## Worked example: density, band gap and effective electron mass of crystals of space group C2

Here are 11 crystals of space group C2 together with their density, band gap and effective electron mass. These values are calculated, not measured: the method is PBEsol, and the program is VASP 6.6.1.

\begin{tabular}{lrrr}
\hline
crystal & density (g/cm³) & band gap (eV) & electron mass (mₑ) \\
\hline
YSc2In3N6 & 6.8 & 1.62 & 0.197 \\
Mg2CdHg3Te6 & 6.2 & 0.35 & 0.038 \\
ZnHgSiSe2S2 & 5.4 & 1.01 & 0.172 \\
MgGa2Te2Se2 & 4.9 & 1.44 & 0.165 \\
CaZn2O3 & 4.5 & 1.64 & 0.297 \\
MgZn2CdSi2O8 & 4.5 & 2.55 & 0.340 \\
Ge3SnS8 & 3.4 & 2.06 & 0.410 \\
Al6SbAs2P3 & 3.2 & 0.85 & 0.272 \\
HfSi3O8 & 3.0 & 5.19 & 0.612 \\
KCrAs2S7 & 2.8 & 0.46 & 0.387 \\
Mg3ZnC4N8 & 2.3 & 3.76 & 0.772 \\
\hline
\end{tabular}

Of all the crystals listed, YSc2In3N6 has the highest density, 6.8 g/cm³, while Mg3ZnC4N8 has the lowest, 2.3 g/cm³. Comparing the columns, crystals with a larger effective electron mass mostly have a lower density. Compare YSc2In3N6 and MgGa2Te2Se2. YSc2In3N6 has the larger effective electron mass, 0.197 mₑ against 0.165 mₑ. But its density, 6.8 g/cm³, is higher than the 4.9 g/cm³ of MgGa2Te2Se2.